### Computed distance to the site's neighbours and change in volume per atom for point defects in crystals that contain nitrogen

Below are the distance to the site's neighbours and change in volume per atom of 16 point defects in crystals that contain nitrogen, obtained from PET-OMat-S calculations in UPET.

```
crystal	crystal structure	defect	mean distance to neighbours (Å)	change in volume (%)
LaTaN2O	Fmmm	Si-doped, cell of 30 atoms	2.3870	4.529
Ti2CrN3	Immm	10% Bi	2.3266	5.334
MgSnN2	P3m1	25% O	2.1827	3.214
Hf3N2O3	Cmcm	Nb-doped, cell of 32 atoms	2.0936	-0.261
Ga2InN3	Cm	Cd-doped, cell of 24 atoms	2.2207	0.268
Ga5In3N8	P3m1	Mn-doped, cell of 48 atoms	1.9995	0.083
Al3In2N5	R-3m	Ti-doped, cell of 40 atoms	2.1820	-1.385
ZnSiN2	R3m	C-doped, −1.2% biaxial strain in the (0001) plane, cell of 28 atoms	1.7372	0.510
Zr4HfN5	R-3m	5% B	2.3054	1.014
TaNbN	Cm	11.1% S	2.3473	3.446
YSc3Al2N6	P3m1	16.7% C	2.3219	1.976
MoN	P6_3mc	12.5% S	2.3498	5.425
Ga5As2PN2	Cm	20% Si	1.7762	-0.746
HfTaCN	Cm	Mo-doped, cell of 24 atoms	2.2173	-1.764
In4PN3	Pmm2	6.25% Hg	2.3705	0.669
YSc4N5	C2/m	O-doped, cell of 30 atoms	2.3258	-0.138
```

Crystals with a larger distance to the site's neighbours tend to have a larger change in volume per atom as well. The trend does not hold for Mo-doped HfTaCN relative to C-doped ZnSiN2. The distance to the site's neighbours is larger for Mo-doped HfTaCN (2.2173 Å) than for C-doped ZnSiN2 (1.7372 Å), while the change in volume per atom is smaller for Mo-doped HfTaCN (-1.764 %) than for C-doped ZnSiN2 (0.510 %). O-doped YSc4N5 and MgSnN2 with 25% O also break the trend: the distance to the site's neighbours of O-doped YSc4N5 is larger, at 2.3258 Å compared with 2.1827 Å, yet its change in volume per atom is smaller, at -0.138 % compared with 3.214 %. The distance to the site's neighbours is 2.3498 Å for MoN with 12.5% S and 2.3258 Å for O-doped YSc4N5, nearly equal, whereas the change in volume per atom is clearly different at 5.425 % and -0.138 % respectively. Averaged over the 3 crystals that contain gallium, the distance to the site's neighbours is 1.9988 Å, against 2.2421 Å for the rest.